### On the degrees of spin polarisation near the Fermi level of crystals that contain rhodium

The table below lists the degrees of spin polarisation near the Fermi level of 6 crystals that contain rhodium, which I calculated with LDA in PySCF 2.15.1. Before these calculations, the structures had been relaxed with another method, namely PBEsol. One column differs from the others: the mean atomic mass is given by the formula, not by the calculations.

<table>
<tr><th>crystal</th><th>structure</th><th>mean atomic mass (u)</th><th>degree of spin polarisation (%)</th></tr>
<tr><td>GdIn5Rh</td><td>P4/mmm</td><td>119.18</td><td>3.1</td></tr>
<tr><td>EuRh2As2</td><td>I4/mmm</td><td>101.52</td><td>7.8</td></tr>
<tr><td>GdRh3B</td><td>Pm-3m</td><td>95.36</td><td>0.5</td></tr>
<tr><td>CoRh</td><td>WC type</td><td>80.92</td><td>8.7</td></tr>
<tr><td>FeRh</td><td>CsCl type</td><td>79.38</td><td>77.4</td></tr>
<tr><td>MnRh</td><td>CsCl type</td><td>78.92</td><td>80.5</td></tr>
</table>

The degree of spin polarisation near the Fermi level ranges from 0.5 % for GdRh3B up to 80.5 % for MnRh. Where the mean atomic mass is higher, the degree of spin polarisation near the Fermi level is mostly lower. I would point to GdIn5Rh and GdRh3B as a case that goes against this. Although GdIn5Rh has the higher mean atomic mass (119.18 u, compared with 95.36 u), its degree of spin polarisation near the Fermi level (3.1 %) is higher than that of GdRh3B (0.5 %). With 80.92 u and 79.38 u, CoRh and FeRh are almost equal in mean atomic mass. Their degree of spin polarisation near the Fermi level, however, is 8.7 % and 77.4 %.